Zirconium vacancies: maximum atomic spin moment and gap between filled and empty levels

The maximum atomic spin moment and gap between filled and empty levels of 12 zirconium vacancies are shown below. They were computed with VASP 6.6.1 at the r2SCAN level.

\begin{tabular}{lrrrr}
\hline
crystal & crystal structure & defect & max. spin moment of an atom (μB) & gap between filled and empty levels (eV) \\
\hline
ZrHfSe4 & – & Zr vacancy, sheet, cell of 23 atoms & 0.283 & 0.00 \\
Zr3Sn3N8 & R-3m & Zr vacancy (6-fold site), cell of 27 atoms & 0.401 & 0.00 \\
Ba4Zr3SnO12 & P4/mmm & Zr vacancy (site 1 of 2), cell of 39 atoms & 0.476 & 0.00 \\
Ba3Zr2O7 & I4/mmm & Zr vacancy, cell of 23 atoms & 0.733 & 0.00 \\
Zr3SiO8 & Cmmm & Zr vacancy (site 1 of 2), cell of 23 atoms & 0.757 & 0.00 \\
Zr3TiO8 & I-42m & Zr vacancy (8-fold site), cell of 23 atoms & 0.637 & 0.02 \\
Zr2SiGeO8 & I-4 & Zr vacancy (site 2 of 2), cell of 23 atoms & 0.645 & 0.21 \\
BaZr2PbO6 & I4mm & Zr vacancy, cell of 29 atoms & 0.720 & 0.27 \\
Zr2HfTiO8 & I-4 & Zr vacancy (4-fold site), cell of 23 atoms & 0.605 & 0.51 \\
Mg2Zr3O8 & P6\_3mc & Zr vacancy, cell of 25 atoms & 0.676 & 0.72 \\
Zr3GeO8 & I-42m & Zr vacancy (4-fold site), cell of 23 atoms & 0.691 & 0.95 \\
ZrHfO4 & P-4m2 & Zr vacancy, cell of 23 atoms & 0.675 & 1.03 \\
\hline
\end{tabular}

These crystals show no clear trend in the maximum atomic spin moment with the gap between filled and empty levels.